VASP 6.6.1 was used to compute the heat capacity at 300 K, Drude plasma energy and basal-plane product of resistivity and mean free path of 9 crystals of two elements with PBEsol. The table collects the results.

| crystal | structure | isobaric heat capacity at 300 K (J/(K·mol of atoms)) | Drude plasma energy (eV) | basal-plane product of resistivity and mean free path (×10⁻¹⁶ Ω m²) |
|---|---|---|---|---|
| PtRu | P4/mmm | 25.14 | 8.87 | 3.966 |
| PdIr | P4/mmm | 25.13 | 7.70 | 4.907 |
| RuMo | WC type | 24.53 | 7.31 | 5.365 |
| YCu5 | P6/mmm | 24.51 | 5.74 | 13.793 |
| ScCu2 | I4/mmm | 24.29 | 4.67 | 12.514 |
| AlNi | R-3m | 23.04 | 6.39 | 11.143 |
| Ta2Si | I4/mcm | 22.89 | 3.37 | 19.457 |
| TiFe | CsCl type | 22.75 | 3.80 | 19.253 |
| MoSi2 | I4/mmm | 21.38 | 2.42 | 59.041 |

In most cases, the crystal with the higher heat capacity at 300 K also has the higher Drude plasma energy. Not every crystal fits. YCu5 has a higher heat capacity at 300 K than AlNi, 24.51 J/(K·mol of atoms) against 23.04 J/(K·mol of atoms). Yet its Drude plasma energy is lower, 5.74 eV against 6.39 eV. PtRu has the highest heat capacity at 300 K in the table, at 25.14 J/(K·mol of atoms). MoSi2 has the lowest, at 21.38 J/(K·mol of atoms).